# Mean nearest-neighbour distance, formation energy, band gap and density of crystals that contain oxygen

Here we compare 9 crystals that contain oxygen. For each one the table gives the mean nearest-neighbour distance, formation energy, band gap and density. The values come from LDA calculations in SIESTA.

| crystal | structure | mean nearest-neighbour distance (Å) | formation energy (eV/atom) | band gap (eV) | density (g/cm³) |
|---|---|---|---|---|---|
| Sr2ZrSnO6 | C2/m | 2.14 | -3.24 | 3.8 | 6.03 |
| Al2GaInO6 | P-3m1 | 1.90 | -2.73 | 2.8 | 5.54 |
| NaNb2AgO6 | R3 | 2.00 | -2.63 | 1.7 | 5.89 |
| Ba2BiSbO6 | C2/m | 2.17 | -2.46 | 1.6 | 7.55 |
| CaSnO2 | Pmma | 2.24 | -2.39 | 0.6 | 5.40 |
| TiIrO4 | Cmmm | 1.95 | -2.32 | 0.0 | 8.17 |
| K4SiSnO6 | P2_1/m | 2.06 | -2.23 | 2.9 | 3.69 |
| SnO2 | fluorite | 2.20 | -1.79 | 0.0 | 7.60 |
| Zn4GaCuO6 | P2/m | 2.03 | -1.59 | 0.0 | 7.20 |

Crystals with a higher formation energy mostly have a smaller band gap. Ba2BiSbO6 has a formation energy of -2.46 eV/atom and a band gap of 1.6 eV. K4SiSnO6 has a higher formation energy, -2.23 eV/atom. Its band gap, 2.9 eV, is nonetheless larger. This pair goes against the trend. The formation energy ranges from -3.24 eV/atom for Sr2ZrSnO6 to -1.59 eV/atom for Zn4GaCuO6.